**Computed net spin moments per atom of crystals that contain palladium**

For 7 crystals that contain palladium, the net spin moments per atom were computed at the PBEsol level with VASP. The values are given in the table. The column for mean atomic mass followed from the composition alone and did not depend on the calculations.

| crystal | structure | mean atomic mass (u) | net moment per atom (μB) |
|---|---|---|---|
| Co2PdPt3Si3 | Amm2 | 99.3 | 0.22 |
| In2Co3Pd3Sb2 | Pmm2 | 96.9 | 0.23 |
| KEuAg5Pd5 | Cmm2 | 105.2 | 0.56 |
| CoPd2Rh | C2/m | 93.7 | 0.85 |
| Co4Ag3Pd | R-3m | 83.2 | 0.90 |
| MnAlPd2 | Heusler | 73.7 | 1.01 |
| Mn2CdPdSb2 | R3m | 95.4 | 1.51 |

The net spin moment per atom ranged from 0.22 μB for Co2PdPt3Si3 to 1.51 μB for Mn2CdPdSb2. The data showed a general tendency for the net spin moment per atom to be smaller where the mean atomic mass was higher. One deviation concerned Mn2CdPdSb2 and Co4Ag3Pd. Although Mn2CdPdSb2 had the higher mean atomic mass, with 95.4 u against 83.2 u, its net spin moment per atom (1.51 μB) was larger than that of Co4Ag3Pd (0.90 μB). For the 4 crystals that contain cobalt, the mean net spin moment per atom came to 0.55 μB. For the remaining crystals it came to 1.03 μB.